Table of density and band gap for crystals of two elements

Consider 15 crystals of two elements. For each of them, density and band gap were calculated with rVV10, using the unnamed code, and the results are collected in the table.

```
crystal	density (g/cm³)	band gap (eV)
BN (P-6m2)	2.27	4.3
GeSe2 (Pa-3)	4.85	0.0
PdTe2 (Pbca)	7.75	0.0
CO2 (R-3c)	1.75	6.3
CuI2 (P4_2/nmc)	5.38	0.0
GaS (R3m)	3.78	1.1
MgAu (CsCl type)	10.03	0.0
CdI2 (R-3m)	5.55	2.0
Sb2S3 (R-3m)	4.49	0.3
C5F4 (P2_1/c)	2.09	2.9
ThNi2 (P6/mmm)	10.27	0.0
TaN (WC type)	14.50	0.0
Ga2S5 (C2/m)	3.23	1.2
H21C20 (P-1)	1.20	1.5
CO (P2_13)	1.16	5.7
```

The density ranges from 1.16 g/cm³ for CO up to 14.50 g/cm³ for TaN. Band gap and density tend to move in opposite directions here, a larger band gap mostly coming with a lower density. BN runs against this trend. Its band gap is larger than that of H21C20 (4.3 eV against 1.5 eV), yet its density is higher (2.27 g/cm³ against 1.20 g/cm³). We find a further exception in CdI2 and GaS. Although CdI2 has the larger band gap of the two, 2.0 eV compared with 1.1 eV, its density (5.55 g/cm³) is higher than that of GaS (3.78 g/cm³). If only the 4 crystals that contain carbon are taken, the mean density is 1.55 g/cm³. Without them it is 6.55 g/cm³.